# Table of effective hole mass and band gap: crystals of space group P6_3/mmc

The table below lists the effective hole mass and band gap of 6 crystals of space group P6_3/mmc, calculated at the AM05 level with SIESTA 5.4.2. Structural relaxation was carried out separately, with PBEsol, prior to these calculations. The mean atomic mass column comes from the formula alone and involves no calculation.

| crystal | hole mass (mₑ) | band gap (eV) | mean atomic mass (u) |
|---|---|---|---|
| YAuO2 | 0.8 | 2.75 | 79 |
| ScAuO2 | 0.6 | 1.87 | 68 |
| K3Mo2IO7 | 5.7 | 2.67 | 42 |
| Sr3ReH7 | 2.2 | 1.05 | 41 |
| K3Mo2BrO7 | 7.9 | 2.96 | 39 |
| K3Mo2ClO7 | 8.9 | 3.16 | 35 |

Crystals whose effective hole mass is larger mostly show a lower mean atomic mass. Compare YAuO2 with ScAuO2: effective hole mass 0.8 mₑ against 0.6 mₑ, mean atomic mass 79 u against 68 u. Here the larger effective hole mass comes with a higher mean atomic mass, contrary to the tendency. The largest effective hole mass belongs to K3Mo2ClO7 (8.9 mₑ) and the smallest to ScAuO2 (0.6 mₑ). The effective hole mass decreases steadily down the group: K3Mo2ClO7 8.9 mₑ, K3Mo2BrO7 7.9 mₑ, K3Mo2IO7 5.7 mₑ. For the 3 entries that contain potassium, the mean effective hole mass is 7.5 mₑ. The remaining entries have a mean of 1.2 mₑ.